Computed density of states near the Fermi level and surface energy of selected films that contain germanium

Listed below are 10 films that contain germanium together with their density of states near the Fermi level and surface energy. All values were obtained from PBE calculations performed in VASP.

<table>
<tr><th>crystal</th><th>crystal structure</th><th>film</th><th>DOS within 0.2 eV of the Fermi level (states/eV per atom)</th><th>surface energy (J/m²)</th></tr>
<tr><td>W3Si5Ge(010)</td><td>Imm2</td><td>14.6 Å</td><td>0.453</td><td>2.713</td></tr>
<tr><td>NbIrGe(010)</td><td>Pnma</td><td>5.9 Å</td><td>0.829</td><td>2.248</td></tr>
<tr><td>TaSiGe(0001)</td><td>P3_212</td><td>13.4 Å</td><td>0.626</td><td>1.976</td></tr>
<tr><td>WSiGe(010)</td><td>Fmm2</td><td>7.0 Å</td><td>0.644</td><td>1.843</td></tr>
<tr><td>MnCoGe(11-20)</td><td>P6_3/mmc</td><td>8.2 Å</td><td>0.829</td><td>1.592</td></tr>
<tr><td>Zr2Si3Ge(100)</td><td>C2</td><td>4.5 Å</td><td>0.594</td><td>1.327</td></tr>
<tr><td>FeGe(10-10)</td><td>P6/mmm</td><td>7.2 Å</td><td>0.877</td><td>1.314</td></tr>
<tr><td>RbRu2Ge2(010)</td><td>Fddd</td><td>8.0 Å</td><td>0.691</td><td>1.127</td></tr>
<tr><td>SiGe2C(11-20)</td><td>P3m1</td><td>5.4 Å</td><td>0.597</td><td>0.829</td></tr>
<tr><td>LaGeSn(100)</td><td>I-4m2</td><td>6.5 Å</td><td>0.615</td><td>0.739</td></tr>
</table>

No systematic connection between the surface energy and the density of states near the Fermi level is apparent in these data. W3Si5Ge(010) shows the highest surface energy in the set, 2.713 J/m², while LaGeSn(100) shows the lowest, 0.739 J/m². Zr2Si3Ge(100) and FeGe(10-10) have nearly the same surface energy (1.327 J/m² and 1.314 J/m²) but clearly different values of the density of states near the Fermi level (0.594 states/eV per atom and 0.877 states/eV per atom).